# Calculated distance to the site's neighbours and change in volume per atom of point defects in crystals that contain aluminium

The following table contains calculated values of the distance to the site's neighbours and change in volume per atom for 12 point defects in crystals that contain aluminium. The calculations were performed in UPET with PET-OMat-S.

| crystal | crystal structure | defect | mean distance to neighbours (Å) | change in volume (%) |
|---|---|---|---|---|
| ZnAl | R-3m | In-doped, cell of 32 atoms | 2.92 | 2.3 |
| Al5InSb6 | Pm | Sn-doped, cell of 24 atoms | 2.67 | 0.2 |
| Al2PtRu | Heusler | 6.25% Ga | 2.63 | 0.2 |
| Ga3AlAs4 | Cm | 6.25% Se | 2.60 | 0.8 |
| AlIn2P3 | P3m1 | 12.5% Hg | 2.56 | -0.1 |
| AlNi | CsCl type | 6.25% Cr | 2.54 | 0.9 |
| GaAlAs2 | Pmn2_1 | S-doped, cell of 32 atoms | 2.50 | -0.4 |
| Al2O3 | R-3c | Ce-doped, cell of 40 atoms | 2.27 | 4.9 |
| ScAlO3 | R3c | Hf-doped, cell of 40 atoms | 2.11 | 0.2 |
| InAlN2 | R3m | 12.5% C | 2.08 | 1.6 |
| Al4GaInN6 | P3m1 | C-doped, cell of 36 atoms | 1.98 | 1.2 |
| LaAlO3 | R-3c | 7.14% P | 1.74 | -1.1 |

The largest distance to the site's neighbours in the table belongs to In-doped ZnAl (2.92 Å). The smallest belongs to LaAlO3 with 7.14% P (1.74 Å). From these data, no systematic connection between change in volume per atom and distance to the site's neighbours can be identified. A mean distance to the site's neighbours of 2.04 Å is obtained for the 3 crystals that contain oxygen, against 2.50 Å for all others.